Results for films that contain hafnium: minimum direct gap, surface energy and ionisation energy

The following values are calculated, not measured: minimum direct gap, surface energy and ionisation energy for 12 films that contain hafnium, obtained with PBE in VASP 6.6.1.

| crystal | crystal structure | film | minimum direct gap (eV) | surface energy (J/m²) | ionisation energy (eV) |
|---|---|---|---|---|---|
| HfO2(101) | P4_2/nmc | 11.9 Å | 4.331 | 1.126 | 6.79 |
| ZrHfO4(100) | Cmmm | 6.9 Å | 3.924 | 0.721 | 7.31 |
| HfTiO4(001) | C2/m | 19.5 Å | 3.022 | 1.134 | 8.40 |
| Sr2HfTiO6(100) | I4/m | 11.3 Å | 2.963 | 1.008 | 6.10 |
| Zr3HfO8(001) | Immm | 10.4 Å | 2.757 | 1.010 | 6.89 |
| HfPbS3(010) | Pnma | 3.8 Å | 2.340 | 0.264 | 6.41 |
| HfSnO4(100) | C2/m | 10.5 Å | 1.849 | 1.155 | 5.97 |
| CaHfTeO2(100) | I4mm | 7.6 Å | 1.218 | 0.526 | 2.98 |
| HfGeO4(10-10) | P6_3mc | 5.2 Å | 1.040 | 1.128 | 5.69 |
| BaHfBiSb(11-20) | R3m | 4.4 Å | 0.798 | 0.431 | 3.98 |
| HfSiC2(10-10) | P6_3mc | 8.8 Å | 0.764 | 1.524 | 4.52 |
| HfReTe2S2(110) | Imm2 | 10.5 Å | 0.181 | 0.326 | 4.60 |

At the upper end of the surface energy values is HfSiC2(10-10) with 1.524 J/m². At the lower end is HfPbS3(010) with 0.264 J/m². In this set of crystals, the surface energy and the ionisation energy do not appear to be related in any clear way. For HfTiO4(001) the surface energy is 1.134 J/m², and for HfSnO4(100) it is 1.155 J/m², so the two are close. Their ionisation energies, however, are 8.40 eV and 5.97 eV.